Calculated Fermi velocity and degree of spin polarisation near the Fermi level of crystals that contain cobalt

Below are the Fermi velocity and degree of spin polarisation near the Fermi level of 15 crystals that contain cobalt. The values come from PBE calculations done in VASP 6.6.1, not from measurement. The crystal structures were relaxed beforehand with PBEsol, a different method from the one used for these values.

<table>
<tr><th>crystal</th><th>structure</th><th>mean Fermi velocity (×10⁵ m/s)</th><th>degree of spin polarisation (%)</th></tr>
<tr><td>Al2CoAg</td><td>P4mm</td><td>4.7</td><td>10.46</td></tr>
<tr><td>CoRu</td><td>R-3m</td><td>4.1</td><td>12.67</td></tr>
<tr><td>CoPt</td><td>P4/mmm</td><td>3.9</td><td>62.46</td></tr>
<tr><td>Co2NiPt</td><td>P3m1</td><td>3.6</td><td>60.46</td></tr>
<tr><td>AlCoAu</td><td>P3m1</td><td>3.4</td><td>36.17</td></tr>
<tr><td>Co3Pd</td><td>Imm2</td><td>3.3</td><td>69.96</td></tr>
<tr><td>CoRu</td><td>CsCl type</td><td>3.2</td><td>50.74</td></tr>
<tr><td>CdCoTe2</td><td>R3m</td><td>3.2</td><td>18.19</td></tr>
<tr><td>Co2RhW</td><td>P4/mmm</td><td>3.0</td><td>12.83</td></tr>
<tr><td>CoNi2Rh</td><td>C2/m</td><td>2.9</td><td>48.15</td></tr>
<tr><td>Co2NiIr</td><td>P3m1</td><td>2.6</td><td>19.31</td></tr>
<tr><td>Co2AuSn</td><td>P-6m2</td><td>2.5</td><td>60.46</td></tr>
<tr><td>AlFeCoNi</td><td>P4mm</td><td>2.4</td><td>57.64</td></tr>
<tr><td>CoNi2Ru</td><td>F-43m</td><td>1.7</td><td>6.29</td></tr>
<tr><td>MnCoNi2</td><td>F-43m</td><td>1.4</td><td>46.19</td></tr>
</table>

We see no clear connection between the degree of spin polarisation near the Fermi level and the Fermi velocity among these crystals.